Listed below are 12 crystals that contain nitrogen with their Debye temperature, longitudinal speed of sound, bulk modulus and minimum optical phonon frequency, as obtained from PET-OMAD-S calculations in UPET.

```
crystal           elastic Debye temperature (K)  longitudinal speed of sound (km/s)  bulk modulus (GPa)  min. optical phonon at Γ (cm⁻¹)
B3PN2 (Imm2)                             1338.7                               12.87               264.4                              369
Sc2AlN3 (I4/mmm)                          940.9                               10.04               208.0                              146
Sc5AlN6 (P31m)                            642.3                                8.45               164.1                              142
Ti2MoN3 (P-3m1)                           665.6                                8.09               284.5                              131
Sc5InN6 (Cm)                              566.3                                7.62               159.0                              128
Nb3CN2 (C2/m)                             603.9                                7.51               287.6                              -65
Hf3Nb2CN4 (R-3m)                          531.1                                6.27               259.5                               86
Ta2WN3 (P-6)                              497.3                                6.04               319.7                              152
Hf4TiN5 (C2/m)                            518.8                                5.94               237.8                              107
GaIn3AsN3 (Amm2)                          324.5                                4.99               106.5                               63
TiTa2N (P4/nmm)                           323.4                                4.76               198.4                               70
Ga4SbAs2N (Pmm2)                          301.1                                4.63                75.5                               49
```

A higher longitudinal speed of sound mostly goes with a higher minimum optical phonon frequency in this set. An exception is Ti2MoN3: its longitudinal speed of sound is higher than that of Ta2WN3 (8.09 km/s against 6.04 km/s), but its minimum optical phonon frequency is lower (131 cm⁻¹ against 152 cm⁻¹). Although Sc5InN6 and Nb3CN2 are close in longitudinal speed of sound, at 7.62 km/s and 7.51 km/s, they differ clearly in minimum optical phonon frequency, at 128 cm⁻¹ and -65 cm⁻¹. The highest minimum optical phonon frequency in the table belongs to B3PN2 (369 cm⁻¹), the lowest minimum optical phonon frequency to Nb3CN2 (-65 cm⁻¹). Phonon frequencies below zero in this table are imaginary frequencies written as negative numbers. A structure with such frequencies is not stable in this form.